For 17 crystals of three elements, the density and elastic constant C12 were calculated with PET-OMat-S, using UPET. The results are gathered in the table below.

<table>
<tr><th>crystal</th><th>density (g/cm³)</th><th>C12 (GPa)</th></tr>
<tr><td>NbMnB (P-62m)</td><td>7.8</td><td>141.78</td></tr>
<tr><td>Ta2CoW (Heusler)</td><td>15.8</td><td>149.33</td></tr>
<tr><td>Fe3CoN (R3m)</td><td>7.3</td><td>120.07</td></tr>
<tr><td>NiPd5Te6 (P-3m1)</td><td>8.8</td><td>83.46</td></tr>
<tr><td>GaAuS2 (P-3m1)</td><td>7.5</td><td>98.94</td></tr>
<tr><td>Zn2AlPt3 (P4/mmm)</td><td>14.0</td><td>92.15</td></tr>
<tr><td>CoSnF6 (Fm-3m)</td><td>3.7</td><td>26.18</td></tr>
<tr><td>CuAg2Sn (Heusler)</td><td>9.1</td><td>87.21</td></tr>
<tr><td>Mn4Fe5Pt (P4/mmm)</td><td>9.8</td><td>156.14</td></tr>
<tr><td>Mn2ZnAg (P4/mmm)</td><td>7.8</td><td>45.62</td></tr>
<tr><td>CuAsTe2 (P-4m2)</td><td>5.7</td><td>58.98</td></tr>
<tr><td>CdIr3N (Pm-3m)</td><td>16.3</td><td>186.54</td></tr>
<tr><td>NbW2Mo (P4mm)</td><td>14.0</td><td>169.93</td></tr>
<tr><td>VInC2 (P6_3mc)</td><td>5.6</td><td>128.50</td></tr>
<tr><td>CrAuSe2 (P-3m1)</td><td>8.4</td><td>66.51</td></tr>
<tr><td>CoCu5Ag2 (P3m1)</td><td>9.2</td><td>114.19</td></tr>
<tr><td>NaMgAs (P4/nmm)</td><td>2.9</td><td>6.71</td></tr>
</table>

If we compare the elastic constant C12 with the density, we see a general tendency for a higher elastic constant C12 to come with a higher density. The tendency is not without exceptions. Compare VInC2 with NiPd5Te6: the elastic constant C12 of VInC2, 128.50 GPa, is higher than the 83.46 GPa of NiPd5Te6, and yet the density of VInC2, 5.6 g/cm³, is lower than that of NiPd5Te6, 8.8 g/cm³. The density of CdIr3N, 16.3 g/cm³, is the highest in the table, while that of NaMgAs, 2.9 g/cm³, is the lowest.